## Results for crystals of space group R-3c: densities of states near the Fermi level

We calculate the densities of states near the Fermi level of 7 crystals of space group R-3c with AM05, using VASP, and collect the values in the table below. Before these calculations, we relax all crystal structures with PBEsol. We take the mean atomic mass from the formula, not from the calculations.

```
crystal  DOS within 0.2 eV of the Fermi level (states/eV per atom)  mean atomic mass (u)
Mn2Te3                                                       0.756                    99
Li2I3                                                        0.980                    79
Mn2Se3                                                       0.644                    69
Li2Br3                                                       1.048                    51
Mn2S3                                                        0.580                    41
FeBO3                                                        0.641                    23
VBO3                                                         0.426                    22
```

Ranking the crystals by mean atomic mass and by density of states near the Fermi level gives broadly similar orders, with a higher mean atomic mass usually meaning a higher density of states near the Fermi level. Mn2Te3 departs from this tendency: its mean atomic mass is higher than that of Li2Br3 (99 u against 51 u), yet its density of states near the Fermi level is lower (0.756 states/eV per atom against 1.048 states/eV per atom).